We calculate the Poisson's ratio, Debye temperature and volume per atom of 11 crystals of space group Pm-3m. We use PBEsol and run the calculations in VASP. The table below shows the results.

```
crystal,Poisson's ratio,elastic Debye temperature (K),volume per atom (Å³)
Rb4Br3F,0.2815,150.8,37.07
Cd4S3O,0.3132,313.3,18.22
La4AsN3,0.2554,357.6,21.03
Na8SO3,0.2545,425.2,16.26
Mg4TeS3,0.2260,448.1,19.68
Hf3TaC4,0.1950,575.9,11.84
Li8SeO3,0.2580,578.9,10.29
Zr3TaC4,0.2076,674.9,12.21
Nb4CN3,0.2709,700.7,10.62
Ti3TaC4,0.2139,787.6,10.21
Sc3TiN4,0.1924,930.3,10.63
```

Crystals with a higher Debye temperature mostly have a smaller volume per atom. Li8SeO3 has a Debye temperature of 578.9 K and a volume per atom of 10.29 Å³. Sc3TiN4 has a higher Debye temperature, 930.3 K. Its volume per atom, 10.63 Å³, is nonetheless larger. This pair goes against the trend. The mean Debye temperature is 684.8 K for the 4 crystals that contain carbon and 457.7 K for all others.